For this table we took 6 crystals that contain gallium and ran revPBE calculations in GPAW 26.7.0 to get their density of states near the Fermi level, formation energy and volume per atom.

| crystal | structure | DOS within 0.2 eV of the Fermi level (states/eV per atom) | formation energy (eV/atom) | volume per atom (Å³) |
|---|---|---|---|---|
| Ti2Ga | P6_3/mmc | 1.2 | −0.38 | 16.539 |
| GaMo2 | P6_3/mmc | 0.9 | 0.10 | 15.587 |
| GaFe3 | Cu3Au type | 0.4 | −0.13 | 12.598 |
| Li2Ga | P6_3/mmc | 0.4 | −0.19 | 17.007 |
| ScGaAu | P6_3mc | 0.6 | −0.73 | 19.113 |
| Ga2Pt | antifluorite | 0.4 | −0.58 | 18.396 |

As a tendency rather than a strict rule, the crystals with the higher formation energies had the smaller volumes per atom. Take GaMo2 and GaFe3. GaMo2 had a higher formation energy (0.10 eV/atom vs. −0.13 eV/atom) but a larger volume per atom (15.587 Å³ vs. 12.598 Å³), which went against the trend. ScGaAu stood out with the largest volume per atom of the set, 19.113 Å³, and GaFe3 with the smallest volume per atom, 12.598 Å³.